Calculated effective hole mass and mean nearest-neighbour distance of single layers

Listed below are 10 single layers, each with its effective hole mass and mean nearest-neighbour distance, all calculated with PBEsol as implemented in GPAW.

| crystal | hole mass (mₑ) | mean nearest-neighbour distance (Å) |
|---|---|---|
| SnBi2Te4 | 0.19 | 3.076 |
| Al2TeS | 0.21 | 2.491 |
| In2Si2Te5S | 0.21 | 2.462 |
| Al8Te4SeS3 | 0.21 | 2.497 |
| Ga8TeSe5S2 | 0.24 | 2.429 |
| Ga8Te2Se5S | 0.31 | 2.459 |
| W2TeSe3 | 0.47 | 2.553 |
| BiTeI | 0.72 | 3.095 |
| PbClF | 0.89 | 2.675 |
| NbReMo2S8 | 2.88 | 2.388 |

In these data, knowledge of the mean nearest-neighbour distance gives little indication of the effective hole mass. Of the crystals listed, BiTeI has the largest mean nearest-neighbour distance, at 3.095 Å, and NbReMo2S8 the smallest mean nearest-neighbour distance, at 2.388 Å.